**Table of surface energy and mean nearest-neighbour distance for a set of films that contain oxygen**

Using SevenNet 0.13.0 with SevenNet-0+D3(BJ), we computed the surface energy and mean nearest-neighbour distance for a set of 6 films that contain oxygen, listed in the table that follows.

```
crystal        crystal structure    film  surface energy (J/m²)  mean nearest-neighbour distance (Å)
TiO2(100)               P4_2/mnm   9.2 Å                  0.997                                 1.85
LiBiO3(11-20)               R-3c   8.1 Å                  1.251                                 1.97
In2O3(0001)                 R-3c   9.8 Å                  1.270                                 2.10
HfSnO4(010)               P2_1/m   3.5 Å                  1.092                                 2.00
Ta2O5(010)                  Cmmm  19.7 Å                  0.849                                 1.94
MgSiO3(001)                 Pnma   7.1 Å                  1.790                                 1.82
```

Sorting by mean nearest-neighbour distance leaves the surface energy without a clear pattern. The highest surface energy belongs to MgSiO3(001) and the lowest surface energy to Ta2O5(010), with 1.790 J/m² and 0.849 J/m² respectively.